The table lists the mean nearest-neighbour distance and surface energy of 14 films with (10-10) faces, calculated with PET-OMat-S in UPET 0.3.1.

| crystal | crystal structure | film | mean nearest-neighbour distance (Å) | surface energy (J/m²) |
|---|---|---|---|---|
| TaCr2(10-10) | P6_3/mmc | 4.2 Å | 2.45 | 3.1 |
| FeNi(10-10) | R-3m | 5.8 Å | 2.44 | 2.3 |
| Ba2SrPt3Sb3(10-10) | R32 | 6.8 Å | 2.83 | 0.6 |
| ZnNiSn2(10-10) | P-3m1 | 7.3 Å | 2.55 | 0.7 |
| Ti3CN2(10-10) | P-3m1 | 10.5 Å | 2.02 | 3.0 |
| TaC(10-10) | P6_3mc | 5.9 Å | 2.02 | 1.8 |
| ZrN(10-10) | NiAs type | 10.9 Å | 2.26 | 1.5 |
| NiRuSi(10-10) | P-62m | 5.8 Å | 2.38 | 2.1 |
| PtTe2(10-10) | CdI2 type | 3.5 Å | 2.65 | 0.3 |
| Ni(10-10) | hcp | 4.3 Å | 2.41 | 2.0 |
| ScMn2(10-10) | P6_3/mmc | 8.4 Å | 2.48 | 1.8 |
| CdSn2Te3(10-10) | P-3m1 | 15.5 Å | 2.99 | 0.2 |
| Al(10-10) | hcp | 4.9 Å | 2.78 | 0.7 |
| Co(10-10) | P6_3/mmc | 4.3 Å | 2.40 | 2.2 |

The surface energy ranges from 0.2 J/m² for CdSn2Te3(10-10) to 3.1 J/m² for TaCr2(10-10). Crystals with a higher surface energy tend to have a smaller mean nearest-neighbour distance. The tendency does not hold for TaCr2(10-10) and TaC(10-10). The surface energy of TaCr2(10-10) is higher, 3.1 J/m² against 1.8 J/m², but its mean nearest-neighbour distance, 2.45 Å, is larger than that of TaC(10-10), 2.02 Å.